The following table gives 10 crystals of space group R3m together with their volume per atom and elastic constant C33, as obtained from PBEsol calculations run in VASP.

| crystal | volume per atom (Å³) | C33 (GPa) |
|---|---|---|
| Mg2AsI | 31.2 | 28 |
| Hg2TeS | 29.9 | 81 |
| Zn3Cd2Te2S3 | 24.8 | 107 |
| NaAsSe2 | 22.9 | 77 |
| Al3In2P5 | 22.3 | 150 |
| InBSbP | 21.5 | 184 |
| BeHgS2 | 19.3 | 170 |
| ScInN2 | 14.8 | 228 |
| ZnCdO2 | 13.9 | 212 |
| ZnSnN2 | 13.5 | 242 |

Mg2AsI stands out with the largest volume per atom in the table (31.2 Å³), while the smallest volume per atom belongs to ZnSnN2 (13.5 Å³). Crystals with a larger volume per atom tend to have a lower elastic constant C33, although the trend is not strict. Look at Hg2TeS and NaAsSe2 to see that the rule is not strict: Hg2TeS has a larger volume per atom (29.9 Å³ against 22.9 Å³), but a higher elastic constant C33 (81 GPa against 77 GPa). It helps to split the table in two. Of the crystals, 3 contain zinc, and their mean volume per atom is 17.4 Å³, whereas the other crystals have a mean of 23.1 Å³.